### Table of mean nearest-neighbour distance and band gap for crystals of space group Pnma that contain sulfur

Below are 10 crystals of space group Pnma that contain sulfur. Their mean nearest-neighbour distance and band gap come from calculations with PBEsol in Quantum ESPRESSO 7.5.

| crystal | mean nearest-neighbour distance (Å) | band gap (eV) |
|---|---|---|
| InS | 2.5714 | 0.0 |
| MnS2 | 2.2457 | 0.0 |
| CuAsS | 2.2618 | 0.0 |
| CuAgS | 2.3071 | 0.3 |
| BaZrS3 | 2.6449 | 0.9 |
| La2S2O | 2.5541 | 2.0 |
| Rb2S | 3.2522 | 2.1 |
| Ba2CdS3 | 2.7309 | 2.1 |
| PbSO3 | 1.7411 | 3.8 |
| CsSO2F | 1.8570 | 4.6 |

Taking only the 3 crystals that contain oxygen, the mean band gap is 3.5 eV. Taking all the others, it is 0.8 eV. For these crystals, the mean nearest-neighbour distance does not follow the band gap in any clear way.

PBEsol usually gives band gaps that are smaller than measured values.